For 9 crystals of space group P6_3/mmc that contain indium, the density and volume per atom below were computed with r2SCAN using VASP. The mean atomic mass is not a calculated result but follows from the formula.

\begin{tabular}{lrrr}
\hline
crystal & mean atomic mass (u) & density (g/cm³) & volume per atom (Å³) \\
\hline
InAs & 94.9 & 5.710 & 27.59 \\
InP & 72.9 & 4.850 & 24.96 \\
In2Sb & 117.1 & 7.127 & 27.29 \\
InCu2 & 80.6 & 8.969 & 14.93 \\
CaIn2As2 & 83.9 & 5.175 & 26.93 \\
InO2 & 48.9 & 5.825 & 13.95 \\
InSe & 96.9 & 5.281 & 30.47 \\
In & 114.8 & 7.206 & 26.46 \\
InSb & 118.3 & 5.770 & 34.04 \\
\hline
\end{tabular}

Crystals with a larger volume per atom mostly have a higher mean atomic mass as well. The trend fails for InAs against In. With the larger volume per atom (27.59 Å³ against 26.46 Å³), InAs has the lower mean atomic mass (94.9 u against 114.8 u). Replacing one element by the next in its group raises the volume per atom each time: InP 24.96 Å³, InAs 27.59 Å³, InSb 34.04 Å³.